Calculated substitution energy, distance to the site's neighbours and change in volume per atom of point defects in crystals that contain arsenic

We calculate the substitution energy, distance to the site's neighbours and change in volume per atom of 15 point defects in crystals that contain arsenic with PBEsol, using VASP, and collect the results in the table below.

| crystal | crystal structure | defect | substitution energy (eV) | mean distance to neighbours (Å) | change in volume (%) |
|---|---|---|---|---|---|
| Ga2AsP | R3m | C-doped, cell of 32 atoms | 2.376 | 2.0309 | -3.848 |
| Al2Ga4As3P3 | Pm | Si-doped, cell of 24 atoms | 1.892 | 2.3998 | 0.851 |
| BaSrPt2As2 | P-3m1 | K-doped, cell of 24 atoms | 1.760 | 3.4724 | -0.091 |
| Al3In3AsP5 | P3m1 | Pb-doped, cell of 48 atoms | 1.403 | 2.6880 | 0.676 |
| In5As2P3 | Imm2 | Pb-doped, cell of 30 atoms | 1.288 | 2.7283 | 1.659 |
| Ca6As2Br3Cl3 | P-4m2 | I-doped, cell of 28 atoms | 1.038 | 3.0472 | 1.846 |
| GaInAsP | P3m1 | Hg-doped, cell of 32 atoms | 0.878 | 2.5624 | -0.549 |
| KMgAs | P6_3mc | Ga-doped, cell of 24 atoms | 0.801 | 2.5315 | -0.633 |
| Al6SbAsP4 | Cm | Se-doped, cell of 36 atoms | 0.569 | 2.5391 | 0.664 |
| Nb2AsP | Cm | Ti-doped, cell of 24 atoms | -0.032 | 2.5410 | -0.284 |
| SiAs2 | Pa-3 | Se-doped, cell of 24 atoms | -0.126 | 2.5748 | 0.531 |
| Al4AsP3 | R3m | S-doped, cell of 32 atoms | -0.211 | 2.4384 | -1.246 |
| NbAs | I4_1md | Hf-doped, cell of 36 atoms | -0.423 | 2.6440 | 0.644 |
| BaRh2As2 | I4/mmm | P-doped, cell of 25 atoms | -0.496 | 2.3119 | -0.721 |
| Al3BAs4 | Amm2 | Si-doped, cell of 32 atoms | -0.816 | 2.4825 | 2.464 |

At the top of the range for substitution energy stands C-doped Ga2AsP with 2.376 eV. At the bottom stands Si-doped Al3BAs4 with -0.816 eV. The distance to the site's neighbours does not follow the substitution energy in any clear way here. The 3 crystals that contain gallium have a mean substitution energy of 1.715 eV, the others one of 0.396 eV. The defect energies assume neutral defects and atoms exchanged with the pure elements.